The following table holds 8 films that contain oxygen. For each of them the ionisation energy, electron affinity and minimum direct gap were calculated with HSE06, and the program used was VASP 6.6.1. The atomic positions and cell shapes come from an earlier relaxation with LDA.

```
crystal	crystal structure	film	ionisation energy (eV)	electron affinity (eV)	minimum direct gap (eV)
BaSrCuBrO2(11-20)	R3m	4.1 Å	4.2	1.28	2.875
HfO2(100)	–	9 Å, Hf at the surface	6.0	1.42	4.605
KNO3(010)	Pnma	5.3 Å	7.4	1.91	5.518
ScInCu2O4(010)	C2/m	8.1 Å	4.9	3.00	1.948
TiO2(001)	P4_2/mnm	7.3 Å	6.6	3.44	3.285
SiO2(001)	P4_12_12	8.6 Å	9.2	3.71	5.495
GeO2(0001)	P3_121	7.5 Å	9.5	4.84	4.692
CdO(110)	zinc blende	10.6 Å	6.6	5.09	1.483
```

The minimum direct gap ranges from 1.483 eV for CdO(110) up to 5.518 eV for KNO3(010). On the whole, the ionisation energy is higher where the minimum direct gap is larger, although this is a tendency and not a strict rule. BaSrCuBrO2(11-20) and CdO(110) go against this. Although BaSrCuBrO2(11-20) has the larger minimum direct gap of the two (2.875 eV and 1.483 eV), its ionisation energy of 4.2 eV is lower than the 6.6 eV of CdO(110). A similar minimum direct gap does not guarantee a similar ionisation energy. HfO2(100) has 4.605 eV and GeO2(0001) has 4.692 eV, but their ionisation energies are 6.0 eV and 9.5 eV.